**Density, mean nearest-neighbour distance and band gap for a set of crystals of three elements**

The table lists density, mean nearest-neighbour distance and band gap for 11 crystals of three elements, calculated with PBE in Quantum ESPRESSO.

```
crystal   structure  density (g/cm³)  mean nearest-neighbour distance (Å)  band gap (eV)
Na3LiO2        Ibam            1.949                               2.1679          0.807
CaMgF4         Cmmm            2.825                               2.0644          6.733
Sc2CdS4         I-4            2.857                               2.4679          2.363
Al3BAs4       P-43m            3.875                               2.2857          0.538
BaClF        P4/nmm            4.392                               2.8709          5.441
CaTi4Se8       R-3m            4.520                               2.5919          0.000
LiGaO2     I4_1/amd            4.996                               1.9894          3.107
TaTlS3         Pnma            6.549                               2.5188          0.626
Nb3AsP2        Imm2            6.939                               2.5612          0.000
TiVZn6       P4/mmm            7.051                               2.7108          0.000
Zr2MoN3       P-3m1            7.752                               2.2404          0.000
```

On the whole, the band gap is smaller for crystals whose density is higher. An exception: BaClF has a higher density than Na3LiO2 (4.392 g/cm³ against 1.949 g/cm³), yet its band gap is larger (5.441 eV against 0.807 eV). CaMgF4 and Sc2CdS4 have nearly the same density (2.825 g/cm³ and 2.857 g/cm³) but clearly different band gaps (6.733 eV and 2.363 eV).